**Computed change in volume per atom and distance to the site's neighbours for a set of point defects in crystals that contain oxygen**

Values of change in volume per atom and distance to the site's neighbours are given for 9 point defects in crystals that contain oxygen. They were obtained from PET-OMat-S calculations run in UPET 0.3.1.

| crystal | crystal structure | defect | change in volume (%) | mean distance to neighbours (Å) |
|---|---|---|---|---|
| ZnO | Imm2 | 25% N, −4.5% biaxial strain in the (110) plane | −0.067 | 1.94 |
| GeO2 | P4_12_12 | Cu-doped, cell of 24 atoms | 0.385 | 1.84 |
| MgZn3O4 | Pmc2_1 | 12.5% N | 0.774 | 2.01 |
| SiO2 | I-4m2 | 10% Bi | 3.014 | 2.15 |
| ZrHfTi2O8 | Imm2 | Bi-doped, cell of 36 atoms | 3.537 | 2.23 |
| TiO2 | Pbcn | 25% Nb | 4.123 | 2.03 |
| RuO2 | Pa-3 | Bi-doped, cell of 24 atoms | 6.463 | 2.29 |
| LiTi2O4 | Imm2 | Bi-doped, cell of 35 atoms | 7.279 | 2.30 |
| Al2O3 | R-3 | 25% Ge | 9.963 | 2.12 |

- Of the crystals listed, Al2O3 with 25% Ge has the largest change in volume per atom (9.963 %) and ZnO with 25% N the smallest (−0.067 %).
- A larger change in volume per atom mostly goes with a larger distance to the site's neighbours in these crystals.
- The trend does not hold for TiO2 with 25% Nb relative to SiO2 with 10% Bi: change in volume per atom 4.123 % against 3.014 %, distance to the site's neighbours 2.03 Å against 2.15 Å. The crystal with the larger change in volume per atom thus has the smaller distance to the site's neighbours.